## Crystals that contain strontium: formation energy and Young's modulus

Set out below are the formation energy and Young's modulus of 8 crystals that contain strontium. Every value was calculated with SevenNet 0.13.0, using SevenNet-l3i5.

```
crystal	structure	formation energy (eV/atom)	Young's modulus (GPa)
BaSrHfTiO6	F-43m	-3.23	236
Sr2HfSnO6	P4/m	-2.81	225
Sr2Li2SeSF2	P4mm	-2.50	73
Sr2CaMgC4O12	Pm	-2.20	66
Sr2AgAuO4	C2/m	-1.53	78
SrBi2O6	P-31m	-1.37	81
SrMgGe	half-Heusler	-0.44	39
SrMg4Ti	P-6m2	0.15	30
```

The formation energy is highest for SrMg4Ti, with 0.15 eV/atom, and lowest for BaSrHfTiO6, with -3.23 eV/atom. A higher Young's modulus tends to go with a lower formation energy in this table. The tendency does not hold for SrBi2O6 and Sr2Li2SeSF2. Although the Young's modulus of SrBi2O6 is higher (81 GPa as against 73 GPa), its formation energy of -1.37 eV/atom is higher than the -2.50 eV/atom of Sr2Li2SeSF2. For the other crystals the mean formation energy is -2.29 eV/atom, while for the 3 that contain magnesium it is -0.83 eV/atom. The calculations leave open whether every crystal considered here can be produced, and certain of them are known only as hypothetical structures.